Table of defect formation energy and gap between filled and empty levels for selenium interstitials

The table covers 11 selenium interstitials. Their defect formation energy and gap between filled and empty levels were not measured but calculated, using PBE+D3(BJ) as implemented in Quantum ESPRESSO.

```
crystal      crystal structure                                                                       defect  defect formation energy (eV)  gap between filled and empty levels (eV)
Al4Se3S                   P3m1                                            Se interstitial, cell of 33 atoms                          −0.3                                      1.06
Al2SeS                   P-6m2                                            Se interstitial, cell of 33 atoms                          −0.2                                      1.08
SiSnSe2S2                   Pm                                            Se interstitial, cell of 25 atoms                           1.0                                      0.43
SeS2                        C2                                            Se interstitial, cell of 25 atoms                           1.0                                      1.24
SnSeS                   P2_1/m   Se interstitial, +1.6% biaxial strain in the (100) plane, cell of 25 atoms                           1.2                                      0.57
Sn2Se3S                     Pm                                            Se interstitial, cell of 25 atoms                           1.2                                      0.44
Sb4Te5Se                    Cm                                            Se interstitial, cell of 31 atoms                           1.4                                      0.11
BiSb3Te3Se3                R3m                                            Se interstitial, cell of 31 atoms                           1.5                                      0.14
In2SeS                   P-6m2  Se interstitial, +0.8% biaxial strain in the (0001) plane, cell of 33 atoms                           1.6                                      0.45
Se                      P3_121                                            Se interstitial, cell of 28 atoms                           1.7                                      0.38
In4Se3S                   P3m1                                            Se interstitial, cell of 33 atoms                           1.9                                      0.06
```

Where the defect formation energy was higher, the gap between filled and empty levels was mostly smaller. The Se interstitial in SeS2 and the Se interstitial in Al4Se3S did not fit this. The defect formation energy of the Se interstitial in SeS2 was higher (1.0 eV against −0.3 eV), but its gap between filled and empty levels, 1.24 eV, was larger than the 1.06 eV of the Se interstitial in Al4Se3S. All defects were treated as neutral. Their energies refer to atoms exchanged with the pure elements.